Calculated volume per atom and density of crystals that contain tantalum

Below are calculated volume per atom and density for 14 crystals that contain tantalum. The method throughout is r2SCAN, and the code is GPAW 26.7.0. Keep in mind that the mean atomic mass is fixed by the formula and is not an output of the calculations.

| crystal | volume per atom (Å³) | mean atomic mass (u) | density (g/cm³) |
|---|---|---|---|
| ScTaN2 (P6_3/mmc) | 10.732 | 63 | 9.8 |
| TaNbC (P3m1) | 13.952 | 95 | 11.3 |
| TaRu2 (P6_422) | 15.275 | 128 | 13.9 |
| Ta4CN3 (Pm-3m) | 10.761 | 97 | 15.0 |
| TaNbAs4 (P2/m) | 18.145 | 96 | 8.7 |
| Ta3V (Cmmm) | 17.081 | 148 | 14.4 |
| TiTaRu2 (P4/mmm) | 15.100 | 108 | 11.8 |
| TaAl (Cmmm) | 16.618 | 104 | 10.4 |
| Ti3TaNbRu5 (Pm) | 14.993 | 92 | 10.2 |
| Ta3Nb2VAs3P3 (C2) | 16.332 | 91 | 9.3 |
| Ta2NbC3 (P-6m2) | 13.056 | 82 | 10.4 |
| TaCo (CsCl type) | 14.556 | 120 | 13.7 |
| TiTaSi2 (Pmm2) | 15.309 | 71 | 7.7 |
| Ta3As5 (P4/mmm) | 17.033 | 115 | 11.2 |

There is a rough trend in the table: a higher mean atomic mass mostly comes with a higher density. An exception to watch for is TaNbAs4. Its mean atomic mass of 96 u is above the 82 u of Ta2NbC3, and still its density (8.7 g/cm³) is lower than that of Ta2NbC3 (10.4 g/cm³). For TaNbAs4 the atoms are heavier than for Ta2NbC3, yet TaNbAs4 is less dense. The reason is that they take up more room, 18.145 Å³ per atom compared with 13.056 Å³, and density is mean atomic mass over volume per atom. Of all the entries, Ta4CN3 has the highest density, at 15.0 g/cm³, and TiTaSi2 has the lowest, at 7.7 g/cm³. The mean density is 10.0 g/cm³ among the 5 crystals that contain niobium and 12.0 g/cm³ among the rest.